Below are 9 films that contain indium with their band gap, surface energy, mean nearest-neighbour distance and work function. I computed every value in VASP at the PBE level.

```
crystal          crystal structure    film  band gap (eV)  surface energy (J/m²)  mean nearest-neighbour distance (Å)  work function (eV)
InTl(10-10)                   R-3m   6.0 Å            0.0                   0.25                               3.1469                3.92
InAlSb2(010)                    Cm  11.5 Å            0.0                   0.25                               2.8611                4.28
InAuSn(11-20)                 P3m1   7.5 Å            0.0                   0.42                               2.7843                4.19
SrIn2As2(11-20)           P6_3/mmc   6.5 Å            0.0                   0.67                               2.7345                3.97
AlInCu(110)           half-Heusler   6.5 Å            0.0                   0.84                               2.6297                4.27
GaInPt(110)           half-Heusler   4.4 Å            0.0                   0.74                               2.5841                4.06
InNi4Sb(11-20)               P-6m2   6.4 Å            0.0                   1.04                               2.5581                4.56
Al3InCu2(110)                 Fmm2   8.8 Å            0.0                   0.83                               2.5486                4.14
GdInN2(11-20)                 R-3m   7.0 Å            0.0                   1.53                               2.2341                3.56
```

The mean nearest-neighbour distance ranges from 2.2341 Å for GdInN2(11-20) up to 3.1469 Å for InTl(10-10). Most crystals with a higher surface energy come out with a smaller mean nearest-neighbour distance. AlInCu(110) has a higher surface energy than GaInPt(110) (0.84 J/m² against 0.74 J/m²), yet its mean nearest-neighbour distance is larger (2.6297 Å against 2.5841 Å).